The 7 gallium-doped crystals in the table below are compared by their density of states near the Fermi level and change in volume per atom, which were computed with GPAW at the PBEsol level.

```json
[
  {"crystal": "SiGe3Sn2", "crystal structure": "P3m1", "defect": "Ga-doped, cell of 24 atoms", "DOS within 0.4 eV of the Fermi level (states/eV per atom)": 0.1, "change in volume (%)": -1.95},
  {"crystal": "CdSnSe2", "crystal structure": "P4/mmm", "defect": "Ga-doped, cell of 32 atoms", "DOS within 0.4 eV of the Fermi level (states/eV per atom)": 0.2, "change in volume (%)": -0.05},
  {"crystal": "Li3Au", "crystal structure": "Fm-3m", "defect": "Ga-doped, cell of 32 atoms", "DOS within 0.4 eV of the Fermi level (states/eV per atom)": 0.3, "change in volume (%)": -1.10},
  {"crystal": "CoSi2", "crystal structure": "fluorite", "defect": "Ga-doped, cell of 24 atoms", "DOS within 0.4 eV of the Fermi level (states/eV per atom)": 0.4, "change in volume (%)": 1.14},
  {"crystal": "Ti2Si3Ge", "crystal structure": "C222", "defect": "Ga-doped, cell of 24 atoms", "DOS within 0.4 eV of the Fermi level (states/eV per atom)": 0.4, "change in volume (%)": 1.03},
  {"crystal": "NiSiAs", "crystal structure": "half-Heusler", "defect": "Ga-doped, cell of 24 atoms", "DOS within 0.4 eV of the Fermi level (states/eV per atom)": 0.5, "change in volume (%)": 0.30},
  {"crystal": "YCu", "crystal structure": "CsCl type", "defect": "Ga-doped, cell of 32 atoms", "DOS within 0.4 eV of the Fermi level (states/eV per atom)": 0.7, "change in volume (%)": 0.61}
]
```

The change in volume per atom and the density of states near the Fermi level appear to be linked, since a larger change in volume per atom generally comes with a higher density of states near the Fermi level in this set. An example that breaks the trend is Ga-doped CoSi2, whose change in volume per atom of 1.14 % is larger than the 0.61 % of Ga-doped YCu, but whose density of states near the Fermi level of 0.4 states/eV per atom is lower than the 0.7 states/eV per atom of Ga-doped YCu. The two ends of the range of density of states near the Fermi level are Ga-doped YCu, with the highest density of states near the Fermi level of 0.7 states/eV per atom, and Ga-doped SiGe3Sn2, with the lowest density of states near the Fermi level of 0.1 states/eV per atom.